Here are 18 crystals of space group Pm-3m that contain nitrogen, with their lattice parameter a and density as calculated with PET-OMAD-S using UPET.

| crystal | a (Å) | density (g/cm³) |
|---|---|---|
| Ti3AlN | 4.085 | 4.495 |
| ScAl3N4 | 4.187 | 4.115 |
| Mg3NF3 | 4.218 | 3.185 |
| ScGa3N4 | 4.307 | 6.448 |
| ZrTi3N4 | 4.312 | 6.025 |
| Nb3MoN4 | 4.361 | 8.626 |
| Ga3InN4 | 4.362 | 7.603 |
| Hf3TiN4 | 4.435 | 12.172 |
| Nb3InN4 | 4.453 | 8.457 |
| YGa3N4 | 4.454 | 6.654 |
| GaIn3N4 | 4.571 | 8.177 |
| NbIn3N4 | 4.604 | 8.397 |
| ScIn3N4 | 4.613 | 7.536 |
| Sc4SN3 | 4.653 | 4.186 |
| Y3InN4 | 4.817 | 6.500 |
| Zr4P3N | 5.092 | 5.934 |
| Sc4Se3N | 5.204 | 5.074 |
| Ba3BiN | 5.482 | 6.399 |

- Set side by side, the densities and lattice parameters a in the table do not follow each other in any obvious way.
- In density, ScGa3N4 and Ba3BiN hardly differ (6.448 g/cm³ and 6.399 g/cm³), yet the lattice parameter a of ScGa3N4 is 4.307 Å while that of Ba3BiN is 5.482 Å.
- Looking at lattice parameter a alone, Ba3BiN leads with 5.482 Å, and Ti3AlN trails with 4.085 Å.